Using VASP with r2SCAN+D3(BJ), we calculated the lattice parameter b, lattice parameter c, minimum direct gap and volume per atom of 6 crystals of space group Aea2, and the results are collected in the table.

```
crystal   b (Å)  c (Å)  minimum direct gap (eV)  volume per atom (Å³)
SO2      5.7788  5.989                      3.6                16.871
SCl      6.5548  5.055                      2.9                26.766
SBr      6.6043  5.101                      2.4                29.090
SeI      6.7818  5.286                      1.6                34.820
SI       6.8513  5.229                      1.8                33.061
TeI      7.2722  4.485                      1.3                38.160
```

Every crystal's rank in volume per atom mirrors its rank in minimum direct gap: first becomes last. Along the series SCl 26.766 Å³, SBr 29.090 Å³, SI 33.061 Å³, only one element changes, moving down its group, and the volume per atom rises at each step.